This table covers 7 crystals of space group R-3m that contain oxygen. Its columns show the refractive index and formation energy. Each value is the result of a calculation with r2SCAN, done in the unnamed plane-wave code.

| crystal | long-wavelength refractive index | formation energy (eV/atom) |
|---|---|---|
| Sr3Ta2O8 | 1.83 | −3.215 |
| Ca3Ta2O8 | 1.85 | −3.181 |
| Ba3Ta2O8 | 1.86 | −3.232 |
| Sr3V2O8 | 1.89 | −3.134 |
| MgZnO2 | 1.94 | −2.252 |
| Cs2O | 2.01 | −1.122 |
| YCuO2 | 2.15 | −2.601 |

The formation energy ranges from −3.232 eV/atom for Ba3Ta2O8 up to −1.122 eV/atom for Cs2O. There is a clear trend. A higher refractive index tends to come with a higher formation energy. A few crystals may break it. The tendency does not hold for Ba3Ta2O8 and Sr3Ta2O8. With 1.86 against 1.83, Ba3Ta2O8 has the higher refractive index, but with −3.232 eV/atom against −3.215 eV/atom, its formation energy is lower. Look at Ca3Ta2O8 −3.181 eV/atom, Sr3Ta2O8 −3.215 eV/atom, Ba3Ta2O8 −3.232 eV/atom. Only one element changes, down a single group, and the formation energy goes down every time. On average, the formation energy is −3.209 eV/atom for the 3 crystals that contain tantalum, and −2.277 eV/atom for the others.